**Table of volume per atom, elastic constant C12 and elastic constant C44 for crystals of two elements**

Each of the 12 crystals of two elements in the table has its volume per atom, elastic constant C12 and elastic constant C44 from a calculation with SevenNet-l3i5, run in SevenNet 0.13.0.

```
crystal              volume per atom (Å³)  C12 (GPa)  C44 (GPa)
Al2Re (CdI2 type)                    14.1     251.05         42
TaO2 (Pa-3)                          11.0     204.01         17
Ir2Si3 (P-3m1)                       15.1     180.46         37
GaNi3 (Cu3Au type)                   11.4     160.88         96
TaC (rock salt)                      11.2     158.34        113
PtSn (CsCl type)                     19.3     114.21          1
Ag2O (Pn-3m)                         18.9      72.64          1
BaAl2 (cubic Laves)                  26.2      33.41         17
Na2O (Pn-3m)                         21.7      31.22          8
MgTe (wurtzite)                      34.5      25.41         10
LiMg (CsCl type)                     20.2      21.94         13
LaMg7 (P4/mmm)                       25.5      19.58         20
```

The elastic constant C12 ranges from 19.58 GPa for LaMg7 to 251.05 GPa for Al2Re. There is a tendency for the volume per atom to be smaller in crystals whose elastic constant C12 is higher.

BaAl2 and LiMg go against the tendency. With 33.41 GPa against 21.94 GPa, the elastic constant C12 of BaAl2 is higher, while its volume per atom, 26.2 Å³, is larger than that of LiMg, 20.2 Å³. Another exception: Al2Re has a higher elastic constant C12 than TaC (251.05 GPa against 158.34 GPa), yet its volume per atom is larger, 14.1 Å³ compared with 11.2 Å³. Averaged over the 3 crystals that contain magnesium, the elastic constant C12 is 22.31 GPa. For the remaining crystals it is 134.02 GPa.